Let's look at 9 crystals that contain vanadium. We use UPET 0.3.1 with PET-OMat-S to calculate their volume per atom, elastic constant C12 and minimum optical phonon frequency, and the table sums them up. Unlike the other columns, the mean atomic mass follows from the formula rather than from the calculations.

<table>
<tr><th>crystal</th><th>structure</th><th>mean atomic mass (u)</th><th>volume per atom (Å³)</th><th>C12 (GPa)</th><th>min. optical phonon at Γ (cm⁻¹)</th></tr>
<tr><td>TiV2</td><td>cubic Laves</td><td>50</td><td>14.996</td><td>130.5</td><td>51.86</td></tr>
<tr><td>VWSi3Ge</td><td>P4mm</td><td>65</td><td>13.728</td><td>149.9</td><td>139.98</td></tr>
<tr><td>CsVCuN2</td><td>P-4m2</td><td>55</td><td>17.452</td><td>65.9</td><td>43.45</td></tr>
<tr><td>ScTaV4</td><td>F-43m</td><td>72</td><td>15.792</td><td>174.2</td><td>67.48</td></tr>
<tr><td>KVCuN2</td><td>P-4m2</td><td>36</td><td>15.559</td><td>75.7</td><td>79.91</td></tr>
<tr><td>RbVCuN2</td><td>P-4m2</td><td>46</td><td>16.408</td><td>72.9</td><td>58.14</td></tr>
<tr><td>VW2N3</td><td>P-6</td><td>77</td><td>10.460</td><td>274.8</td><td>126.31</td></tr>
<tr><td>Mg3V2As3</td><td>R32</td><td>50</td><td>17.765</td><td>66.1</td><td>−54.28</td></tr>
<tr><td>V3C2F</td><td>P-4m2</td><td>33</td><td>10.972</td><td>36.7</td><td>108.14</td></tr>
</table>

When the mean atomic mass goes up, the elastic constant C12 mostly goes up with it. CsVCuN2 breaks this: its mean atomic mass is 55 u against 36 u for KVCuN2, so it has the higher mean atomic mass, yet its elastic constant C12 of 65.9 GPa is lower than the 75.7 GPa of KVCuN2. KVCuN2 75.7 GPa, RbVCuN2 72.9 GPa, CsVCuN2 65.9 GPa: we swap one element for the next one down its group, and the elastic constant C12 goes down at every step.

Here we follow the usual convention: the table gives imaginary phonon frequencies as negative values. Where one appears, the structure is not stable in this form. These calculations do not tell us whether all of these crystals can be made, and some of them exist only on paper.